With r2SCAN in the unnamed code, the density of states near the Fermi level and Drude plasma energy were calculated for 6 crystals of the NiAs type, and the table collects the results. All structures used here had previously been relaxed with PBEsol. Only the mean atomic mass is taken directly from the formula.

| crystal | mean atomic mass (u) | DOS within 0.2 eV of the Fermi level (states/eV per atom) | Drude plasma energy (eV) |
|---|---|---|---|
| TiAs | 61.4 | 0.77 | 3.6 |
| CuS | 47.8 | 0.69 | 5.7 |
| NiS | 45.4 | 0.60 | 4.6 |
| CoAs | 66.9 | 0.57 | 5.9 |
| NiAs | 66.8 | 0.49 | 6.6 |
| PdS | 69.2 | 0.47 | 4.6 |

In the table, the highest density of states near the Fermi level belongs to TiAs (0.77 states/eV per atom) and the lowest density of states near the Fermi level to PdS (0.47 states/eV per atom). As a tendency, crystals whose density of states near the Fermi level is higher have a lower mean atomic mass. A counterexample is TiAs, whose density of states near the Fermi level of 0.77 states/eV per atom is higher than the 0.60 states/eV per atom of NiS, while its mean atomic mass, 61.4 u, is higher than the 45.4 u found for NiS.